For 14 crystals of space group P4mm, the volume per atom and elastic constant C11 below were calculated with SevenNet-0 in SevenNet 0.13.0.

| crystal | volume per atom (Å³) | C11 (GPa) |
|---|---|---|
| TiVCr2C2 | 10.57 | 424.2 |
| HfV3CN3 | 9.81 | 373.2 |
| TiNbCr2C2 | 11.01 | 342.5 |
| TiTaCr2C2 | 10.96 | 341.6 |
| Ba2ZrTiO6 | 14.33 | 267.8 |
| ZrHfNi6B | 12.46 | 252.2 |
| Al2CuPtRu2 | 13.59 | 248.0 |
| Al5Ni3CuRu | 12.71 | 174.9 |
| Fe2Co2NiPt | 12.13 | 162.0 |
| Ga4NiCu4Pt | 13.64 | 122.9 |
| BaHfFe2Si2 | 20.09 | 119.0 |
| In2CuAu3 | 18.69 | 93.0 |
| NaSnO3 | 15.45 | 80.9 |
| CaTiS3 | 23.83 | 56.9 |

As a tendency, the elastic constant C11 is lower where the volume per atom is larger. An exception: Ba2ZrTiO6 has a larger volume per atom than Fe2Co2NiPt (14.33 Å³ against 12.13 Å³), and still its elastic constant C11 of 267.8 GPa is higher than that of Fe2Co2NiPt, 162.0 GPa. Compare BaHfFe2Si2 with NaSnO3 as well. The volume per atom of BaHfFe2Si2 is larger (20.09 Å³ versus 15.45 Å³), while its elastic constant C11 is higher (119.0 GPa versus 80.9 GPa), which is another exception.